I calculated the longitudinal speed of sound, mean nearest-neighbour distance and bulk modulus for 16 crystals of space group P4/mmm with WC, using SIESTA, and put the results in the table below. Mean atomic mass is just worked out from the formula, so it isn't a computed result like the other columns.

```
crystal  longitudinal speed of sound (km/s)  mean atomic mass (u)  mean nearest-neighbour distance (Å)  bulk modulus (GPa)
LaSnPb2                                 3.0                 168.0                                 3.44               56.70
LaSn2Pb                                 3.3                 145.9                                 3.40               59.62
Pb2SeS                                  3.5                 131.4                                 3.02               55.75
Cd2Rh                                   4.4                 109.2                                 2.71              106.73
Hf2CN                                   6.4                  95.7                                 2.28              275.25
Y2ZnRh                                  4.4                  86.5                                 2.97               88.71
TiIn                                    5.1                  81.3                                 2.97              107.45
ZrHfN2                                  6.9                  74.4                                 2.27              280.28
ZrTaC2                                  7.4                  74.0                                 2.27              292.43
TiGa                                    5.9                  58.8                                 2.78              123.85
LiPSe2                                  5.3                  49.0                                 2.59               70.16
TiAl                                    7.4                  37.4                                 2.80              119.73
CaCuO2                                  7.0                  33.9                                 2.06              136.21
Mg4SiGe                                 6.9                  33.0                                 2.76               57.64
CaFeO2                                  7.1                  32.0                                 2.05              123.28
Mg3BN3                                  8.3                  18.0                                 1.78              118.78
```

The mean atomic mass and the longitudinal speed of sound tend to move in opposite directions here. Where the mean atomic mass is higher, the longitudinal speed of sound is usually lower. It doesn't hold for ZrTaC2 and Mg4SiGe. With 74.0 u against 33.0 u, ZrTaC2 has the higher mean atomic mass of the two, yet its longitudinal speed of sound (7.4 km/s) is higher than that of Mg4SiGe (6.9 km/s). Averaged over the 3 crystals that contain lead, the longitudinal speed of sound is 3.3 km/s, compared with 6.3 km/s for the others.